### The mean nearest-neighbour distance and surface energy of films with (0001) faces

Calculations with EAM in LAMMPS 22 Jul 2025 give the mean nearest-neighbour distance and surface energy of the 9 films with (0001) faces collected in the table.

| crystal | crystal structure | film | mean nearest-neighbour distance (Å) | surface energy (J/m²) |
|---|---|---|---|---|
| Co(0001) | hcp | 10.1 Å | 2.4699 | 2.311 |
| Au(0001) | P6_3/mmc | 12.0 Å | 2.8187 | 0.785 |
| Zr(0001) | P6/mmm | 5.2 Å | 2.9930 | 1.684 |
| Ag(0001) | hcp | 19.1 Å | 2.8784 | 0.616 |
| TiNi3(0001) | P6_3/mmc | 18.7 Å | 2.5541 | 1.728 |
| Fe2Ni9Pt(0001) | P-3m1 | 18.6 Å | 2.4768 | 1.714 |
| Cu9Au2Pt(0001) | P-3m1 | 12.8 Å | 2.5819 | 1.327 |
| Ni(0001) | R-3m | 12.0 Å | 2.4820 | 1.429 |
| Ag3Au(0001) | P6_3/mmc | 9.6 Å | 2.8219 | 0.938 |

- There is a tendency for surface energy and mean nearest-neighbour distance to run in opposite directions: a higher surface energy generally comes with a smaller mean nearest-neighbour distance.
- Compare Zr(0001) with Au(0001). The surface energy of Zr(0001) is 1.684 J/m², that of Au(0001) 0.785 J/m², and yet the mean nearest-neighbour distance of Zr(0001) (2.9930 Å) is larger than that of Au(0001) (2.8187 Å).
- The mean nearest-neighbour distance ranges from 2.4699 Å for Co(0001) to 2.9930 Å for Zr(0001).